## Tungsten vacancies in crystals that contain germanium compared by density of states near the Fermi level, outward shift of the neighbours and maximum shift of a host atom

This table covers 7 tungsten vacancies in crystals that contain germanium. For each, it gives the density of states near the Fermi level, outward shift of the neighbours and maximum shift of a host atom, calculated with PBEsol in the unnamed code.

```
crystal,crystal structure,defect,DOS within 0.4 eV of the Fermi level (states/eV per atom),mean outward shift of neighbours (Å),max. shift of a host atom (Å)
W2Si3Ge,Cmmm,"W vacancy (next to 10 Si), cell of 23 atoms",0.23,-0.06,0.071
WSiGe,Cm,"W vacancy (next to 8 Ge and 2 Si), cell of 35 atoms",0.19,-0.05,0.110
NbWSi3Ge,Pm,"W vacancy (next to 4 Ge and 6 Si), cell of 23 atoms",0.40,-0.02,0.140
W5Ge3,P6_3/mcm,"W vacancy (8-fold site), cell of 31 atoms",0.65,-0.16,0.193
W4Si7Ge,Amm2,"W vacancy (next to 3 Ge and 7 Si), cell of 35 atoms",0.14,-0.04,0.168
WGe2,I4/mmm,"W vacancy, cell of 47 atoms",0.22,-0.05,0.062
W4Si5Ge3,Amm2,"W vacancy (next to 6 Ge and 4 Si), cell of 23 atoms",0.24,-0.04,0.094
```

The outward shift of the neighbours does not follow the density of states near the Fermi level in any clear way here. The outward shift of the neighbours is largest for the W vacancy in NbWSi3Ge, at −0.02 Å, and smallest for the W vacancy in W5Ge3, at −0.16 Å.